Here we list density of states near the Fermi level, density and volume per atom for 8 crystals of space group Pm-3m. The calculations used LAK and were run in VASP 6.6.1. Note on mean atomic mass: it is derived from the formula alone.

| crystal | DOS within 0.2 eV of the Fermi level (states/eV per atom) | mean atomic mass (u) | density (g/cm³) | volume per atom (Å³) |
|---|---|---|---|---|
| Ba3InO | 0.98 | 108.56 | 5.150 | 35.00 |
| Mg3SnO4 | 0.05 | 31.95 | 4.452 | 11.92 |
| LaB6 | 0.13 | 29.11 | 4.669 | 10.35 |
| Sr3InO | 0.78 | 78.74 | 4.476 | 29.21 |
| Ca3InO | 0.58 | 50.21 | 3.521 | 23.68 |
| Y3MgO | 0.45 | 61.40 | 4.366 | 23.35 |
| Zn3SbN | 0.16 | 66.38 | 6.923 | 15.92 |
| TcN | 0.65 | 55.50 | 8.311 | 11.18 |

Sorting by density of states near the Fermi level roughly sorts by mean atomic mass too. Crystals with a higher density of states near the Fermi level mostly have a higher mean atomic mass. One exception is Ca3InO. It has a higher density of states near the Fermi level than Zn3SbN (0.58 states/eV per atom against 0.16 states/eV per atom), but its mean atomic mass is lower (50.21 u against 66.38 u).